Each of the 10 films with (11-20) faces that contain phosphorus in the table has its mean nearest-neighbour distance, band gap and ionisation energy listed, as calculated with LDA in GPAW 26.7.0.

| crystal | crystal structure | film | mean nearest-neighbour distance (Å) | band gap (eV) | ionisation energy (eV) |
|---|---|---|---|---|---|
| Ba2PCl(11-20) | R-3m | 4.6 Å | 2.935 | 1.22 | 3.139 |
| BaCuP(11-20) | P6_3/mmc | 6.1 Å | 2.529 | 0.38 | 3.432 |
| AlInAsP(11-20) | R3m | 4.0 Å | 2.371 | 1.79 | 5.728 |
| Ga2AsP(11-20) | P3m1 | 7.8 Å | 2.346 | 1.47 | 5.556 |
| GaP(11-20) | wurtzite | 7.7 Å | 2.318 | 1.64 | 5.738 |
| AlP(11-20) | wurtzite | 7.7 Å | 2.310 | 1.82 | 6.022 |
| Al2GaAsP2(11-20) | P3m1 | 3.9 Å | 2.304 | 1.93 | 5.941 |
| ZnCdPF(11-20) | P-6m2 | 8.1 Å | 2.275 | 0.87 | 5.389 |
| Al2PN(11-20) | P3m1 | 3.4 Å | 1.900 | 2.63 | 5.951 |
| BP(11-20) | wurtzite | 6.3 Å | 1.874 | 1.23 | 5.809 |

Crystals with a higher ionisation energy mostly have a larger band gap as well. BP(11-20) and AlInAsP(11-20) go against this. The ionisation energy is 5.809 eV for BP(11-20) and 5.728 eV for AlInAsP(11-20), while the band gap is 1.23 eV for BP(11-20) and 1.79 eV for AlInAsP(11-20), so BP(11-20) has the smaller band gap despite its higher ionisation energy. The 4 crystals that contain aluminium have a mean band gap of 2.04 eV. The others average 1.14 eV.